Crystals of space group R-3m, calculated basal-plane lattice thermal conductivity at 300 K, volume per atom, formation energy and Debye temperature

Calculations with PBEsol in VASP 6.6.1 gave basal-plane lattice thermal conductivity at 300 K, volume per atom, formation energy and Debye temperature for 12 crystals of space group R-3m, as tabulated below.

```
crystal     basal-plane lattice thermal conductivity at 300 K (W/(m K))  volume per atom (Å³)  formation energy (eV/atom)  elastic Debye temperature (K)
CsLaSe2                                                            2.21                34.946                      −1.790                            195
YTlTe2                                                             1.28                32.955                      −1.032                            182
CsYSe2                                                             2.78                31.299                      −1.755                            225
Sr2PBr                                                             2.22                30.796                      −1.641                            242
RbYS2                                                              4.67                26.425                      −1.911                            307
CsInS2                                                             1.88                26.292                      −0.896                            236
Ba2AuClO2                                                          2.75                25.151                      −2.139                            176
LiInS2                                                             2.46                18.314                      −0.933                            366
Li4BrN                                                             3.36                13.406                      −0.853                            466
Y2ScInN4                                                           9.59                13.061                      −1.404                            585
Mg2GaIn3O8                                                        16.35                12.232                      −2.020                            479
YScAl2N4                                                          10.11                10.516                      −1.506                            779
```

Values of basal-plane lattice thermal conductivity at 300 K range from 1.28 W/(m K) for YTlTe2 to 16.35 W/(m K) for Mg2GaIn3O8. In most pairs of crystals, the one with the larger volume per atom has the lower basal-plane lattice thermal conductivity at 300 K.

CsYSe2 and CsInS2 run against this tendency. CsYSe2 has the larger volume per atom, 31.299 Å³ against 26.292 Å³, yet its basal-plane lattice thermal conductivity at 300 K is higher: 2.78 W/(m K) against 1.88 W/(m K). RbYS2 and LiInS2 also break the tendency. RbYS2 has the larger volume per atom of the two, 26.425 Å³ against 18.314 Å³, but its basal-plane lattice thermal conductivity at 300 K of 4.67 W/(m K) is higher than the 2.46 W/(m K) of LiInS2.

Some of these crystals exist only on paper. Calculations of this kind cannot show whether all of them can be made.